## Values of mean nearest-neighbour distance and density for crystals that contain copper

For 8 crystals that contain copper, the table gives the mean nearest-neighbour distance and density as calculated with MACE-MPA-0 in MACE. The column of mean atomic mass is derived from the formula rather than calculated.

| crystal | mean nearest-neighbour distance (Å) | density (g/cm³) | mean atomic mass (u) |
|---|---|---|---|
| MgCuO2 (P4/mmm) | 2.117 | 5.20 | 30 |
| Al8Co3NiCu3Pt (Pmm2) | 2.500 | 6.93 | 52 |
| TlCuPb2O5 (P4/mmm) | 2.193 | 9.70 | 85 |
| ScCr2CuS4 (P4/mmm) | 2.361 | 4.17 | 43 |
| CoCu (Pmm2) | 2.483 | 8.89 | 61 |
| CoNi2Cu4 (Imm2) | 2.485 | 8.88 | 62 |
| Al3Cu2 (R-3m) | 2.599 | 4.84 | 42 |
| Mn3ZnAl5Cu3 (P4mm) | 2.597 | 5.84 | 46 |

The density ranges from 4.17 g/cm³ for ScCr2CuS4 to 9.70 g/cm³ for TlCuPb2O5. The mean atomic mass and the density tend to increase together across the table. A counterexample is ScCr2CuS4, whose mean atomic mass of 43 u is higher than the 30 u of MgCuO2, while its density, 4.17 g/cm³, is lower than the 5.20 g/cm³ found for MgCuO2. The lower density of ScCr2CuS4 compared with MgCuO2, despite heavier atoms, follows from the volume per atom, 16.9 Å³ against 9.6 Å³. Density being mean atomic mass divided by volume per atom, the volume difference prevails. The mean density is 8.23 g/cm³ for the 3 crystals that contain cobalt and 5.95 g/cm³ for all others.